For 16 sheets that contain antimony, the layer spacing and mean nearest-neighbour distance were calculated with MACE-MPA-0+D3(BJ) in MACE 0.3.16. The results are listed in the table below.

```json
[
  {"crystal": "SbPO4", "form": "2 layers", "layer spacing (Å)": 5.1856, "mean nearest-neighbour distance (Å)": 1.628},
  {"crystal": "Sb4Se3S3", "form": "2 layers", "layer spacing (Å)": 5.9011, "mean nearest-neighbour distance (Å)": 2.616},
  {"crystal": "Sb4Se5S", "form": "2 layers", "layer spacing (Å)": 6.1379, "mean nearest-neighbour distance (Å)": 2.647},
  {"crystal": "AgSbP2Se6", "form": "2 layers", "layer spacing (Å)": 6.7303, "mean nearest-neighbour distance (Å)": 2.325},
  {"crystal": "Sb4Te3S3", "form": "3 layers", "layer spacing (Å)": 9.4580, "mean nearest-neighbour distance (Å)": 2.799},
  {"crystal": "Sb2TeSe2", "form": "2 layers", "layer spacing (Å)": 9.5120, "mean nearest-neighbour distance (Å)": 2.904},
  {"crystal": "InSb3Te3Se3", "form": "2 layers", "layer spacing (Å)": 9.6018, "mean nearest-neighbour distance (Å)": 2.859},
  {"crystal": "Sb2Te2Se", "form": "parallel, Te over Te", "layer spacing (Å)": 9.6426, "mean nearest-neighbour distance (Å)": 2.951},
  {"crystal": "BiSb3Te4Se2", "form": "3 layers", "layer spacing (Å)": 9.8733, "mean nearest-neighbour distance (Å)": 2.987},
  {"crystal": "Bi3Sb3Te5Se4", "form": "2 layers", "layer spacing (Å)": 9.9476, "mean nearest-neighbour distance (Å)": 2.960},
  {"crystal": "BiSb3Te6", "form": "2 layers", "layer spacing (Å)": 10.0428, "mean nearest-neighbour distance (Å)": 3.032},
  {"crystal": "Bi2Sb4Te9", "form": "2 layers", "layer spacing (Å)": 10.0696, "mean nearest-neighbour distance (Å)": 3.039},
  {"crystal": "Sb2SeSI2", "form": "2 layers", "layer spacing (Å)": 10.2308, "mean nearest-neighbour distance (Å)": 2.756},
  {"crystal": "ScSbTeSe2", "form": "parallel, Te over Se", "layer spacing (Å)": 10.4951, "mean nearest-neighbour distance (Å)": 2.806},
  {"crystal": "BiSbTe2S", "form": "parallel, Te over Te", "layer spacing (Å)": 10.7564, "mean nearest-neighbour distance (Å)": 2.969},
  {"crystal": "GeSnSb4Te8", "form": "2 layers", "layer spacing (Å)": 13.7180, "mean nearest-neighbour distance (Å)": 2.973}
]
```

Crystals with a larger layer spacing tend to have a larger mean nearest-neighbour distance. Sb2SeSI2 and Sb2Te2Se run against this tendency. Although the layer spacing of Sb2SeSI2 is larger, 10.2308 Å as against 9.6426 Å, its mean nearest-neighbour distance (2.756 Å) is smaller than that of Sb2Te2Se (2.951 Å).

In the same way, the mean nearest-neighbour distance of ScSbTeSe2 (2.806 Å) is smaller than that of BiSb3Te4Se2 (2.987 Å), even though ScSbTeSe2 has the larger layer spacing of the two (10.4951 Å and 9.8733 Å respectively). The layer spacing is largest for GeSnSb4Te8 (13.7180 Å) and smallest for SbPO4 (5.1856 Å).